For 8 point defects in crystals that contain caesium I computed distance to the site's neighbours and change in volume per atom at the PBEsol level in VASP. The table gives the values.

| crystal | crystal structure | defect | mean distance to neighbours (Å) | change in volume (%) |
|---|---|---|---|---|
| CsBC7 | Amm2 | 3.57% P | 1.7013 | 3.39 |
| CsCaF3 | cubic perovskite | Sr-doped, cell of 35 atoms | 2.3637 | 2.28 |
| CsCdBr3 | cubic perovskite | 25% Au | 2.7248 | 0.83 |
| Cs2HgS2 | Pbam | Al-doped, cell of 30 atoms | 2.1572 | 0.01 |
| Cs2MnCl4 | I4/mmm | Fe-doped, cell of 28 atoms | 2.4699 | -0.66 |
| CsRbSnI6 | F-43m | 4.17% Te | 2.8465 | -1.04 |
| Cs2SnI6 | Fm-3m | Ga-doped, cell of 36 atoms | 2.7774 | -1.84 |
| Cs2P3 | Fmmm | 12.5% Sr | 3.2915 | -3.74 |

The change in volume per atom and the distance to the site's neighbours tend to move in opposite directions: a larger change in volume per atom usually comes with a smaller distance to the site's neighbours. Sr-doped CsCaF3 and Al-doped Cs2HgS2 are an exception. Sr-doped CsCaF3 has the larger change in volume per atom (2.28 % against 0.01 %). Yet its distance to the site's neighbours is larger, at 2.3637 Å against 2.1572 Å. Of all the crystals, CsBC7 with 3.57% P has the largest change in volume per atom, at 3.39 %, and Cs2P3 with 12.5% Sr has the smallest, at -3.74 %.